The ionisation energy and band gap given below for 18 single layers were obtained from PBE0@PBE calculations performed with GPAW. All calculations used structures that had been relaxed beforehand with PBEsol.

```json
[
  {"crystal": "GeBi2Te4", "ionisation energy (eV)": 5.6, "band gap (eV)": 1.88},
  {"crystal": "PbP", "ionisation energy (eV)": 5.7, "band gap (eV)": 1.59},
  {"crystal": "CdS", "ionisation energy (eV)": 6.1, "band gap (eV)": 2.33},
  {"crystal": "ZrHfSe4", "ionisation energy (eV)": 6.2, "band gap (eV)": 1.79},
  {"crystal": "PtSnSe2S2", "ionisation energy (eV)": 6.3, "band gap (eV)": 2.16},
  {"crystal": "SiP", "ionisation energy (eV)": 6.4, "band gap (eV)": 3.16},
  {"crystal": "AlN", "ionisation energy (eV)": 6.6, "band gap (eV)": 4.81},
  {"crystal": "Al6Se5S", "ionisation energy (eV)": 6.8, "band gap (eV)": 3.44},
  {"crystal": "Al4Ga2Se5S", "ionisation energy (eV)": 6.8, "band gap (eV)": 3.55},
  {"crystal": "BN", "ionisation energy (eV)": 7.0, "band gap (eV)": 6.32},
  {"crystal": "BiSbS3", "ionisation energy (eV)": 7.0, "band gap (eV)": 2.47},
  {"crystal": "GaS", "ionisation energy (eV)": 7.2, "band gap (eV)": 4.04},
  {"crystal": "CaHBr", "ionisation energy (eV)": 7.7, "band gap (eV)": 6.23},
  {"crystal": "BaIF", "ionisation energy (eV)": 7.9, "band gap (eV)": 6.15},
  {"crystal": "CdBr2", "ionisation energy (eV)": 8.4, "band gap (eV)": 5.28},
  {"crystal": "HgCl2", "ionisation energy (eV)": 8.9, "band gap (eV)": 4.62},
  {"crystal": "LiClO4", "ionisation energy (eV)": 9.7, "band gap (eV)": 8.83},
  {"crystal": "LiBrO4", "ionisation energy (eV)": 10.1, "band gap (eV)": 6.43}
]
```

LiClO4 shows the largest band gap of all entries, 8.83 eV. At the other end of the range lies PbP, with 1.59 eV. Crystals with a larger band gap generally also have a higher ionisation energy, although the trend is not without exceptions. A comparison of BN and HgCl2 runs against this tendency. BN has the larger band gap of the two (6.32 eV against 4.62 eV), while its ionisation energy (7.0 eV) is lower than that of HgCl2 (8.9 eV). BN (6.32 eV) and LiBrO4 (6.43 eV) differ little in band gap. Their ionisation energies, 7.0 eV and 10.1 eV, are however clearly distinct. Taking the 3 entries that contain bromine separately, we obtain a mean band gap of 5.98 eV, against 3.81 eV for the rest of the table.